### Films with (110) faces: band gap and electron affinity

The band gap and electron affinity tabulated here were calculated for 12 films with (110) faces. The calculations used LAK and were run in VASP. Each structure had already been relaxed with PBEsol, and these calculations were performed on the resulting geometries.

| crystal | crystal structure | film | band gap (eV) | electron affinity (eV) |
|---|---|---|---|---|
| AlSb(110) | zinc blende | 10.9 Å | 0.9 | 4.1 |
| NaCl(110) | rock salt | 15.8 Å | 5.2 | 1.5 |
| Na2PS3(110) | C2/m | 5.6 Å | 3.6 | 1.8 |
| Si2N2O(110) | – | 9 Å, N at the surface | 4.3 | 2.7 |
| LiH(110) | rock salt | 5.6 Å | 3.8 | 1.0 |
| CaTe(110) | rock salt | 4.5 Å | 2.5 | 2.5 |
| RbCl(110) | CsCl type | 16.5 Å | 5.2 | 0.7 |
| HgSe(110) | – | 9 Å, Se at the surface | 0.9 | 4.6 |
| AlN(110) | rock salt | 21.5 Å | 1.7 | 3.0 |
| AlIn2N3(110) | – | 11 Å, Al at the surface | 0.8 | 4.7 |
| MgO(110) | rock salt | 13.4 Å | 2.6 | 2.4 |
| TiC(110) | zinc blende | 11.6 Å | 0.4 | 3.3 |

Of the crystals listed, AlIn2N3(110) has the largest electron affinity, at 4.7 eV, and RbCl(110) the smallest electron affinity, at 0.7 eV. As a rule, though not without exceptions, the crystals with a larger band gap are those with a smaller electron affinity. One departure from the trend involves Si2N2O(110) and Na2PS3(110). The band gap is 4.3 eV for Si2N2O(110) and 3.6 eV for Na2PS3(110), whereas the electron affinity is 2.7 eV and 1.8 eV respectively, so the electron affinity of Si2N2O(110) is larger despite its larger band gap. Likewise, HgSe(110) has a larger band gap than TiC(110) (0.9 eV and 0.4 eV respectively), whereas its electron affinity, at 4.6 eV, is larger than that of TiC(110), at 3.3 eV. Averaged over the 3 crystals that contain aluminium, the electron affinity is 3.9 eV. For the remaining crystals the average is 2.3 eV.